### Calculated densities of states near the Fermi level of crystals that contain aluminium

The table lists the densities of states near the Fermi level of 16 crystals that contain aluminium, calculated with PBE in CP2K. Structure relaxation was done earlier, with r2SCAN. Mean atomic masses come directly from the formulas, not from the calculations.

```
crystal,DOS within 0.2 eV of the Fermi level (states/eV per atom),mean atomic mass (u)
ScAl (Fd-3m),1.25,36.0
MgAl (Fd-3m),0.42,25.6
LiAl (Fd-3m),0.18,17.0
SrNbAl2O6 (I-42m),0.49,33.0
TiAl4W (Amm2),0.60,56.6
Ti3AlC (Pm-3m),0.60,36.5
TiAl4Mo (Amm2),0.64,42.0
Al2CuIr (P4/mmm),0.27,77.4
TiAl2W (Pmmm),0.52,71.4
Al2Mo (P6/mmm),0.58,50.0
HfAlWC (P-6m2),0.54,100.3
Al4CuIr (I422),0.36,60.6
Al4CuPt (I422),0.37,61.1
ZnAl (Fd-3m),0.35,46.2
TiAl4Cu (I4/mmm),0.86,36.6
TiTaAl4 (Amm2),0.42,56.1
```

Of all entries, ScAl reaches the highest density of states near the Fermi level with 1.25 states/eV per atom, while LiAl stays at 0.18 states/eV per atom, the lowest value listed. In this set, the mean atomic mass does not follow the density of states near the Fermi level in any clear way.